The table below lists the maximum zone-centre phonon frequency without LO shift, band gap and volume per atom of 16 crystals of space group R3, all calculated with PBE in the unnamed code.

```
crystal,"max. phonon at Γ, no LO shift (cm⁻¹)",band gap (eV),volume per atom (Å³)
Si7Sn,459,0.000,19.91
AlGaIn2Se6,262,0.000,24.11
FeCuSn2O6,553,0.000,11.98
MnBiO3,557,0.316,12.56
SnC7,1034,0.416,7.89
HfZnFe2O6,627,0.817,11.01
Al3GaS6,385,1.861,17.83
LuGa3O6,626,2.577,10.97
LuScAlBiO6,642,2.665,12.49
Li2TaAsO6,833,2.719,9.82
Li2TaSbO6,814,3.007,10.73
Mg5ZnS6,342,3.092,22.61
Li2TaPO6,902,3.584,9.10
Sc2AlInO6,628,3.624,11.38
LaSc2GaO6,637,4.296,12.33
Mg2ZrSiO6,690,4.664,10.26
```

In this set, no crystal exceeds AlGaIn2Se6 in volume per atom (24.11 Å³), and none falls below SnC7 (7.89 Å³). On the whole, the maximum zone-centre phonon frequency without LO shift is lower in crystals whose volume per atom is larger, although not in every case. A counterexample is provided by LuScAlBiO6 and LuGa3O6. With a volume per atom of 12.49 Å³, LuScAlBiO6 lies above LuGa3O6 at 10.97 Å³, but its maximum zone-centre phonon frequency without LO shift, at 642 cm⁻¹, is higher than the 626 cm⁻¹ found for LuGa3O6.